### Calculated maximum gap near the Fermi level and maximum atomic spin moment for point defects in crystals that contain barium

This file covers 10 point defects in crystals that contain barium. Their maximum gap near the Fermi level and maximum atomic spin moment are results of calculations with r2SCAN in the unnamed code, not measured values. All calculations start from structures previously relaxed with PBEsol.

```
crystal    crystal structure                                      defect  max. gap near the Fermi level (eV)  max. spin moment of an atom (μB)
BaMnO3      cubic perovskite                Ba vacancy, cell of 39 atoms                                0.76                              2.33
BaZrO3              P6_3/mmc                   N-doped, cell of 30 atoms                                1.41                              0.65
BaSrTi2O6                 Cm  Ti vacancy (site 1 of 2), cell of 29 atoms                                1.86                              0.64
Ba2ZrTiO6               P4mm                   N-doped, cell of 40 atoms                                2.02                              0.58
BaHgO2                  R-3m                Hg vacancy, cell of 27 atoms                                2.25                              0.87
BaTiO3                  P4mm  O vacancy (next to 1 Ti), cell of 29 atoms                                2.26                              0.19
BaSnO3      cubic perovskite                Sn vacancy, cell of 34 atoms                                2.61                              0.42
Ba2ScNbO6              Fm-3m                  Sr-doped, cell of 40 atoms                                3.02                              0.18
Ba2LaNbO6               C2/m                  Sr-doped, cell of 40 atoms                                3.57                              0.08
BaInBO3F2              P-62c                Ba vacancy, cell of 47 atoms                                4.22                              0.08
```

Crystals with a larger maximum atomic spin moment tend to have a smaller maximum gap near the Fermi level, although the relation is not strict. The Hg vacancy in BaHgO2 and the Ti vacancy in BaSrTi2O6 run against the tendency: with a maximum atomic spin moment of 0.87 μB against 0.64 μB, the Hg vacancy in BaHgO2 has the larger maximum atomic spin moment, whereas its maximum gap near the Fermi level, 2.25 eV against 1.86 eV, is larger.